# Fermi velocity and maximum atomic spin moment across crystals that contain tungsten

Here are 8 crystals that contain tungsten with their Fermi velocity and maximum atomic spin moment. The values come from PBEsol calculations run in GPAW. Structural relaxation was done separately, with PBE, before any of these values were calculated.

```
crystal  structure  mean Fermi velocity (×10⁵ m/s)  max. spin moment of an atom (μB)
MnWSb2       P-3m1                            2.08                             3.098
VWSb2        P-6m2                            2.51                             0.000
VWSb2        P-3m1                            2.60                             1.450
CrWSb2       P-6m2                            2.81                             2.617
TaCoW         P3m1                            3.01                             0.822
CoAgW2        Pmmm                            3.12                             0.478
FeNiPtW       P4mm                            3.22                             2.800
TiCoRuW       P4mm                            3.23                             0.689
```

At the top end for Fermi velocity is TiCoRuW with 3.23 ×10⁵ m/s. At the bottom is MnWSb2 with 2.08 ×10⁵ m/s. I don't see any clear relation between the Fermi velocity and the maximum atomic spin moment in this table. FeNiPtW and TiCoRuW have nearly the same Fermi velocity (3.22 ×10⁵ m/s and 3.23 ×10⁵ m/s), but clearly different values of maximum atomic spin moment: 2.800 μB and 0.689 μB. Averaged over the 4 crystals that contain antimony, the Fermi velocity is 2.50 ×10⁵ m/s, compared with 3.15 ×10⁵ m/s for the others.